The table lists the density of states near the Fermi level and distance to the site's neighbours of 15 sulfur-doped crystals that contain nitrogen, calculated with PBEsol in VASP.

| crystal | crystal structure | defect | DOS within 0.4 eV of the Fermi level (states/eV per atom) | mean distance to neighbours (Å) |
|---|---|---|---|---|
| TaNb2N3 | Cm | S-doped, cell of 36 atoms | 0.09 | 2.3327 |
| AlGa3PN3 | P3m1 | S-doped, cell of 32 atoms | 0.10 | 2.3062 |
| In3AsPN | P3m1 | S-doped, cell of 24 atoms | 0.12 | 2.5955 |
| ZrHf3N4 | Pm-3m | S-doped, cell of 32 atoms | 0.30 | 2.4394 |
| B3PN2 | P3m1 | S-doped, cell of 24 atoms | 0.09 | 1.9089 |
| ScN | rock salt | S-doped, cell of 32 atoms | 0.07 | 2.4019 |
| HfTaNb2N4 | P3m1 | S-doped, cell of 32 atoms | 0.26 | 2.3479 |
| Nb2N | P-31m | S-doped, cell of 27 atoms | 0.49 | 2.3045 |
| Ti2InN | P6_3/mmc | S-doped, cell of 32 atoms | 0.54 | 2.2635 |
| NbN | NiAs type | S-doped, cell of 36 atoms | 0.23 | 2.3312 |
| NbMo3CN3 | P3m1 | S-doped, cell of 32 atoms | 0.40 | 2.3273 |
| Zr2CN | R-3m | S-doped, cell of 28 atoms | 0.26 | 2.4741 |
| Zr3Hf2NbN6 | P2/m | S-doped, cell of 24 atoms | 0.33 | 2.4578 |
| Zr3CN | R3c | S-doped, cell of 30 atoms | 0.59 | 2.4605 |
| HfTiCN | R3m | S-doped, cell of 28 atoms | 0.30 | 2.4079 |

The table reveals no consistent connection between distance to the site's neighbours and density of states near the Fermi level. Although the distance to the site's neighbours of S-doped ScN (2.4019 Å) is close to that of S-doped HfTiCN (2.4079 Å), the density of states near the Fermi level is 0.07 states/eV per atom for S-doped ScN and 0.30 states/eV per atom for S-doped HfTiCN. Separating the 3 crystals that contain phosphorus from the others gives mean density of states near the Fermi level values of 0.10 states/eV per atom and 0.32 states/eV per atom, respectively.